For 10 crystals of the Cu3Au type that contain gold I calculated the density of states near the Fermi level, Fermi velocity, density and mean nearest-neighbour distance with r2SCAN, running the calculations in VASP. The results are in the table that follows.

```
crystal  DOS within 0.2 eV of the Fermi level (states/eV per atom)  mean Fermi velocity (×10⁵ m/s)  density (g/cm³)  mean nearest-neighbour distance (Å)
Au3Pb                                                        0.309                             9.3            16.26                                 3.07
AgAu3                                                        0.260                            10.7            16.62                                 2.91
MgAu3                                                        0.305                            11.2            14.74                                 2.90
MnAu3                                                        0.382                             9.0            15.60                                 2.90
ZnAu3                                                        0.302                            10.7            16.29                                 2.87
Ti3Au                                                        1.471                             1.9             8.47                                 2.87
AuPt3                                                        0.982                             4.3            20.51                                 2.82
Li3Au                                                        0.308                             7.4             5.87                                 2.79
AuRh3                                                        1.983                             2.9            14.30                                 2.75
Co3Au                                                        0.717                             3.7            12.24                                 2.62
```

The largest mean nearest-neighbour distance in the table belongs to Au3Pb, at 3.07 Å, and the smallest to Co3Au, at 2.62 Å. On the whole, the mean nearest-neighbour distance is larger where the Fermi velocity is higher, though not in every case. Compare MgAu3 with Au3Pb. Although MgAu3 has the higher Fermi velocity, 11.2 ×10⁵ m/s against 9.3 ×10⁵ m/s, its mean nearest-neighbour distance of 2.90 Å is smaller than that of Au3Pb, 3.07 Å.